### Crystals that contain tantalum: calculated densities of states near the Fermi level

We compute the densities of states near the Fermi level of 13 crystals that contain tantalum with WC, using SIESTA 5.4.2, and collect the results in the table below. A preceding relaxation with PBE provides the crystal structures used here. The mean atomic mass column reflects the composition only and is not a result of the calculations.

\begin{tabular}{lrrr}
\hline
crystal & structure & mean atomic mass (u) & DOS within 0.2 eV of the Fermi level (states/eV per atom) \\
\hline
Zr3Ta3Sb2 & Pmm2 & 132.51 & 1.19 \\
TaNbNi6 & Pmm2 & 78.25 & 0.65 \\
TaVC2 & P-6m2 & 63.98 & 0.57 \\
TaCrN2 & Imm2 & 65.24 & 0.56 \\
TaWO4 & Cmmm & 71.46 & 0.45 \\
TaMoN2 & Imm2 & 76.23 & 0.35 \\
Ta4NbC5 & R-3m & 87.68 & 0.35 \\
HfTaC2 & P-6m2 & 95.87 & 0.28 \\
KLaTa2O6 & P4/mmm & 63.59 & 0.28 \\
TiTaSi4 & F222 & 56.86 & 0.26 \\
TiTa2Si6 & C222 & 64.25 & 0.24 \\
Ta2Nb3N5 & Amm2 & 71.07 & 0.08 \\
TaN & WC type & 97.48 & 0.04 \\
\hline
\end{tabular}

With 1.19 states/eV per atom, Zr3Ta3Sb2 reaches the highest density of states near the Fermi level of the set. TaN marks the other end with 0.04 states/eV per atom. We find no clear trend linking the mean atomic mass to the density of states near the Fermi level across these crystals.